The table lists 14 crystals of space group P2/m. For each, it gives the Poisson's ratio, bulk modulus, formation energy and volume per atom. All values were calculated with PET-MAD-S 1.6 in UPET.

```
crystal     Poisson's ratio  bulk modulus (GPa)  formation energy (eV/atom)  volume per atom (Å³)
Na2LiAs3S6           0.2568                  63                     −0.4773                18.191
Ti4Si3Ge             0.3600                 129                     −0.5203                14.854
ScVMo2               0.3325                 163                      0.0999                16.180
Ta5W3                0.3525                 170                     −0.0676                17.140
ZrHf2N2              0.2564                 174                     −1.5745                14.115
Y2ScAlN4             0.2377                 175                     −1.7394                12.288
YSc4InN6             0.2000                 179                     −1.7828                12.071
Hf2TiN2              0.2504                 185                     −1.5938                13.021
ScInN2               0.2476                 193                     −1.0677                11.928
YGa2InN4             0.3149                 195                     −0.5208                11.428
ZrHfTi2N4            0.2427                 231                     −1.9370                10.730
ZrHfTi6N8            0.2467                 243                     −1.9545                10.132
ZrHfMo2N4            0.2455                 276                     −1.0700                11.067
ZrWMo2N4             0.2491                 289                     −0.7362                10.575
```

The formation energy and the Poisson's ratio tend to rise together. A higher formation energy usually comes with a higher Poisson's ratio. Some crystals may not follow. Y2ScAlN4 and ZrHfTi6N8 break this trend. Y2ScAlN4 has the higher formation energy of the two, −1.7394 eV/atom against −1.9545 eV/atom. Yet its Poisson's ratio is lower: 0.2377 against 0.2467.